For 7 crystals that contain copper, the density of states near the Fermi level, net spin moment per atom and mean nearest-neighbour distance were calculated with rev-vdW-DF2 in VASP 6.6.1. The values are collected in the following table.

```
crystal	structure	DOS within 0.2 eV of the Fermi level (states/eV per atom)	net moment per atom (μB)	mean nearest-neighbour distance (Å)
Li2MgCuF6	P4/mmm	0.16	0.1	2.113
CuGeO3	Pmma	0.25	0.2	1.811
CuCl2	Pnnm	0.40	0.3	2.267
VCuP2S6	C2	0.49	0.2	2.129
FeCuCl4	C2/m	0.61	0.8	2.396
FeCuI4	P2/m	1.02	0.8	2.737
CuCl2	R-3m	1.11	0.3	2.425
```

Among these crystals, FeCuI4 has the largest mean nearest-neighbour distance, at 2.737 Å, and CuGeO3 the smallest, at 1.811 Å. The mean nearest-neighbour distance and the density of states near the Fermi level tend to rise together: where the mean nearest-neighbour distance is larger, the density of states near the Fermi level is mostly higher too. The comparison of Li2MgCuF6 with CuGeO3 departs from the trend: the mean nearest-neighbour distance is 2.113 Å for Li2MgCuF6 and 1.811 Å for CuGeO3, but the density of states near the Fermi level is 0.16 states/eV per atom and 0.25 states/eV per atom, so Li2MgCuF6 has the lower value. The density of states near the Fermi level of FeCuCl4 is 0.61 states/eV per atom and that of CuCl2 (R-3m) is 1.11 states/eV per atom, a clear difference, even though their mean nearest-neighbour distance is nearly equal at 2.396 Å and 2.425 Å.